For 11 crystals that contain sulfur we calculated the band gaps with HSE06@PBE, using GPAW. The results are collected in the table below. Structural relaxation was done separately, with PBE+D3(BJ), ahead of the calculations reported here. Do not count the mean atomic mass among the computed results. It is fixed by the formula.

```
crystal     structure  mean atomic mass (u)  band gap (eV)
W2Se3S           P2/m                 106.1            1.2
Sb8Te5S7           Pm                  91.8            0.7
HgSbS3            P-1                  83.7            1.6
Mo2TeSeS2          Pm                  77.1            1.0
Mo4TeSe4S3         Pm                  77.0            1.0
W3MoS8          P-6m2                  75.3            1.3
Ga8Se5S3           Cm                  65.6            1.8
Al4TeSe2S          P3                  53.2            1.8
ZnS          P6_3/mmc                  48.7            2.6
Al4Se3S         P-6m2                  47.1            1.9
AgSO3          P2_1/m                  37.6            2.7
```

- In most rows, a larger band gap is paired with a lower mean atomic mass. Treat this as a tendency, not a rule.
- HgSbS3 and Mo4TeSe4S3 go against this tendency. The band gap of HgSbS3 (1.6 eV) is larger than that of Mo4TeSe4S3 (1.0 eV), yet its mean atomic mass (83.7 u) is higher than the mean atomic mass of Mo4TeSe4S3 (77.0 u).
- Averaged over the 4 crystals that contain tellurium, the band gap is 1.1 eV, compared with 1.9 eV for the remaining crystals.
- The largest band gap in the table belongs to AgSO3, and the smallest band gap belongs to Sb8Te5S7.